# Mean nearest-neighbour distance, density of states near the Fermi level and density of crystals of space group Pm

Below are 9 crystals of space group Pm. Their mean nearest-neighbour distance, density of states near the Fermi level and density were calculated with r2SCAN. The program was VASP. The mean atomic mass is not a result of the calculations. It follows from the formula. These calculations do not settle whether each crystal can be made. Several may exist only on paper.

\begin{tabular}{lrrrr}
\hline
crystal & mean nearest-neighbour distance (Å) & DOS within 0.2 eV of the Fermi level (states/eV per atom) & density (g/cm³) & mean atomic mass (u) \\
\hline
Al2Ni2Cu3Pt3 & 2.5453 & 0.526 & 11.909 & 95 \\
ZrCo2NiGe4 & 2.3912 & 0.522 & 7.813 & 70 \\
HfNb3Si2Ge2 & 2.5482 & 0.516 & 8.335 & 82 \\
Zr2HfNiSi4 & 2.4818 & 0.512 & 6.638 & 66 \\
HfTa3Si2Ge2 & 2.5674 & 0.499 & 11.795 & 115 \\
Zr2TaWSi4 & 2.5655 & 0.462 & 8.513 & 82 \\
In2NiCu4Ag & 2.5970 & 0.367 & 9.382 & 81 \\
TaSi3Ge2C2 & 2.0519 & 0.289 & 5.781 & 54 \\
CoPd3Si3Ge & 2.3737 & 0.260 & 7.788 & 67 \\
\hline
\end{tabular}

The highest density in the table belongs to Al2Ni2Cu3Pt3, at 11.909 g/cm³. The lowest belongs to TaSi3Ge2C2, at 5.781 g/cm³. As a rule, a higher density goes with a higher mean atomic mass in this table. The tendency does not hold for In2NiCu4Ag and HfNb3Si2Ge2. The density of In2NiCu4Ag is 9.382 g/cm³, that of HfNb3Si2Ge2 is 8.335 g/cm³. The mean atomic mass of In2NiCu4Ag is 81 u, that of HfNb3Si2Ge2 is 82 u, so it is lower for In2NiCu4Ag. Why is HfNb3Si2Ge2 less dense than In2NiCu4Ag, although its atoms are heavier? Density equals mean atomic mass divided by volume per atom. The volume per atom of HfNb3Si2Ge2 is 16.402 Å³, against 14.389 Å³ for In2NiCu4Ag. That difference accounts for the lower density.